Calculated density and mean nearest-neighbour distance are tabulated for 10 crystals of space group I4/m. Calculations were done with PET-OMat-S in UPET. The mean atomic mass is not a calculated result. It follows from the formula.

| crystal | density (g/cm³) | mean atomic mass (u) | mean nearest-neighbour distance (Å) |
|---|---|---|---|
| Ta4N5 | 12.97 | 88.20 | 2.1235 |
| WMo4 | 11.88 | 113.53 | 2.7394 |
| AlPd4 | 10.04 | 90.53 | 2.7242 |
| Ni4Mo | 9.45 | 66.14 | 2.5337 |
| Ca2TaSbO6 | 5.70 | 47.89 | 2.1182 |
| Ca2VBiO6 | 5.38 | 43.61 | 2.0578 |
| Ca2VSbO6 | 4.74 | 34.89 | 2.0886 |
| Ca2VAsO6 | 4.48 | 30.20 | 1.9920 |
| Ca2MgMoO6 | 4.15 | 29.64 | 2.0387 |
| Li6Br3N | 2.72 | 29.54 | 2.1494 |

A higher mean atomic mass mostly goes with a larger mean nearest-neighbour distance here. The trend is not followed by Ca2VBiO6 and Li6Br3N. The mean atomic mass of Ca2VBiO6 is higher (43.61 u, against 29.54 u for Li6Br3N), while the mean nearest-neighbour distance of Ca2VBiO6, at 2.0578 Å, is smaller than the 2.1494 Å of Li6Br3N. At 2.7394 Å, the mean nearest-neighbour distance of WMo4 is the largest in the table. The smallest is that of Ca2VAsO6, at 1.9920 Å. For the series Ca2VAsO6 1.9920 Å, Ca2VSbO6 2.0886 Å, Ca2VBiO6 2.0578 Å, one element moves down its group each time. The mean nearest-neighbour distance changes direction along the way.